Films that contain oxygen: ionisation energy, minimum direct gap and electron affinity

Here we look at 11 films that contain oxygen. The table shows their ionisation energy, minimum direct gap and electron affinity. We calculated these values with WC, using Quantum ESPRESSO. Before these calculations, the structures were relaxed. The method used for that step was PBEsol.

| crystal | crystal structure | film | ionisation energy (eV) | minimum direct gap (eV) | electron affinity (eV) |
|---|---|---|---|---|---|
| SiO2(110) | rutile | 14.8 Å | 7.89 | 3.853 | 4.04 |
| TiO2(001) | I4_1/amd | 12.0 Å | 6.17 | 1.819 | 4.76 |
| YCuSO(11-20) | R3m | 9.5 Å | 4.13 | 1.643 | 2.52 |
| ZnO(10-10) | wurtzite | 11.2 Å | 5.84 | 0.861 | 4.98 |
| In2O3(0001) | R-3c | 9.7 Å | 6.58 | 1.447 | 5.13 |
| YNbO4(001) | P2/c | 10.5 Å | 7.20 | 3.588 | 3.69 |
| GeO2(001) | – | 7 Å, Ge at the surface | 7.02 | 0.598 | 6.44 |
| Sc2TiSiO7(010) | Cm | 13.0 Å | 6.27 | 3.845 | 2.44 |
| ZrTiO4(001) | P2/c | 10.2 Å | 6.11 | 2.315 | 3.80 |
| HfO2(001) | rutile | 11.2 Å | 5.45 | 3.565 | 1.93 |
| YPO4(100) | – | 10 Å, O at the surface | 7.28 | 5.192 | 2.26 |

Now compare the electron affinity with the minimum direct gap. Crystals with a larger electron affinity mostly have a smaller minimum direct gap. This is a tendency, not a strict rule. Not every crystal follows this trend. Compare SiO2(110) with YCuSO(11-20). SiO2(110) has the larger electron affinity of the two, 4.04 eV against 2.52 eV. Yet its minimum direct gap is larger, 3.853 eV against 1.643 eV. Which crystal has the largest minimum direct gap? The answer is YPO4(100), with 5.192 eV. The smallest minimum direct gap is found for GeO2(001), with 0.598 eV.